Calculated values of work function and density of states near the Fermi level for films with (10-11) faces

Calculations with PBEsol in SIESTA 5.4.2 were carried out for 7 films with (10-11) faces. The resulting work function and density of states near the Fermi level are summarized in the table. Prior to these calculations, the structures were relaxed with r2SCAN.

```
crystal          crystal structure    film  work function (eV)  DOS within 0.2 eV of the Fermi level (states/eV per atom)
AlAg4(10-11)                  R-3m   5.0 Å                4.30                                                      0.310
Ag2Pd7(10-11)                P-31m  10.6 Å                4.78                                                      1.534
AlGa8Ni6(10-11)                R-3  11.1 Å                4.44                                                      0.432
Ti(10-11)                      hcp  11.0 Å                3.36                                                      1.685
Ta6V7(10-11)                  R-3m  12.8 Å                3.65                                                      1.150
LaAu2(10-11)                P6/mmm   5.4 Å                3.07                                                      0.605
Mo2O3(10-11)                  R-3c   9.7 Å                3.93                                                      0.362
```

Values of the density of states near the Fermi level range from 0.310 states/eV per atom for AlAg4(10-11) to 1.685 states/eV per atom for Ti(10-11). No clear relation between work function and density of states near the Fermi level is apparent in this table.